Computed formation energy, density, lattice parameter a and net spin moment per atom of crystals of space group Pa-3

Here I collect 6 crystals of space group Pa-3 and give their formation energy, density, lattice parameter a and net spin moment per atom, each calculated with rev-vdW-DF2 using VASP.

| crystal | formation energy (eV/atom) | density (g/cm³) | a (Å) | net moment per atom (μB) |
|---|---|---|---|---|
| MnS2 | −0.6664 | 4.8 | 5.50 | 0.33 |
| MoSe2 | −0.1518 | 6.9 | 6.25 | 0.63 |
| CrS2 | −0.6695 | 4.2 | 5.69 | 0.68 |
| CrSe2 | −0.3842 | 6.3 | 6.05 | 0.70 |
| CrTe2 | −0.0999 | 7.2 | 6.58 | 0.80 |
| MnTe2 | −0.0990 | 7.2 | 6.60 | 1.00 |

The largest net spin moment per atom in the table belongs to MnTe2, at 1.00 μB, and the smallest to MnS2, at 0.33 μB. Crystals with a larger lattice parameter a mostly have a larger net spin moment per atom as well. Compare MoSe2 with CrS2. Although MoSe2 has the larger lattice parameter a, 6.25 Å against 5.69 Å, its net spin moment per atom of 0.63 μB is smaller than that of CrS2, 0.68 μB.